Computed maximum gap near the Fermi level and substitution energy for gallium-doped crystals

We calculated the maximum gap near the Fermi level and substitution energy of 10 gallium-doped crystals using PBE as implemented in GPAW 26.7.0. The table below collects the values.

\begin{tabular}{lrrrr}
\hline
crystal & crystal structure & defect & max. gap near the Fermi level (eV) & substitution energy (eV) \\
\hline
SiS2 & – & Ga-doped, sheet, cell of 24 atoms & 3.3 & 1.50 \\
MgZnF4 & Cmmm & Ga-doped, −2\% biaxial strain in the (001) plane, cell of 24 atoms & 3.7 & 1.38 \\
CdTe & zinc blende & Ga-doped, cell of 32 atoms & 0.4 & 0.95 \\
AlCuS2 & I-42d & Ga-doped, cell of 32 atoms & 1.4 & 0.95 \\
ZnCd3Te3Se & R3m & Ga-doped, cell of 32 atoms & 0.3 & 0.78 \\
ZnCdSeS & P3m1 & Ga-doped, cell of 32 atoms & 0.8 & 0.63 \\
Si7Ge5 & Cm & Ga-doped, cell of 24 atoms & 0.4 & 0.52 \\
Si2Ge & Cm & Ga-doped, cell of 36 atoms & 0.3 & 0.46 \\
GeSnSe4 & I-4 & Ga-doped, cell of 30 atoms & 1.3 & 0.32 \\
Si7Sn & P-43m & Ga-doped, cell of 32 atoms & 0.2 & 0.00 \\
\hline
\end{tabular}

Where the substitution energy was higher, the maximum gap near the Fermi level was usually larger too. Not every pair followed this tendency. Ga-doped ZnCd3Te3Se had the higher substitution energy (0.78 eV against 0.32 eV for Ga-doped GeSnSe4), yet its maximum gap near the Fermi level was smaller: 0.3 eV against 1.3 eV. The maximum gap near the Fermi level ranged from 0.2 eV for Ga-doped Si7Sn to 3.7 eV for Ga-doped MgZnF4. The energies given were for neutral defects, measured against the pure elements as the source and sink of atoms.